# Band gaps for crystals of space group P-3m1

For 6 crystals of space group P-3m1, the band gaps were calculated with LDA (VWN) in FLEUR. The values are given below. Relaxation of the structures had been done with HSE06+D3 in advance. The mean atomic mass is not a calculated result. It follows from the formula.

```json
[
  {"crystal": "Mg2Al2Te2S3", "band gap (eV)": 2.143, "mean atomic mass (u)": 50},
  {"crystal": "Mg2In2Te2S3", "band gap (eV)": 1.115, "mean atomic mass (u)": 70},
  {"crystal": "Zr2SeS3", "band gap (eV)": 0.564, "mean atomic mass (u)": 60},
  {"crystal": "Zr2Se3S", "band gap (eV)": 0.311, "mean atomic mass (u)": 75},
  {"crystal": "Bi4As2Se3", "band gap (eV)": 0.285, "mean atomic mass (u)": 136},
  {"crystal": "In2Se3", "band gap (eV)": 0.000, "mean atomic mass (u)": 93}
]
```

The band gap and the mean atomic mass tend to move in opposite directions. Against the tendency, the mean atomic mass of Mg2In2Te2S3 is higher than that of Zr2SeS3 (70 u against 60 u), although Mg2In2Te2S3 has the larger band gap (1.115 eV against 0.564 eV). The largest band gap in the table is found for Mg2Al2Te2S3 (2.143 eV), the smallest for In2Se3 (0.000 eV).

The band gaps obtained with LDA (VWN) are usually underestimated relative to measurement.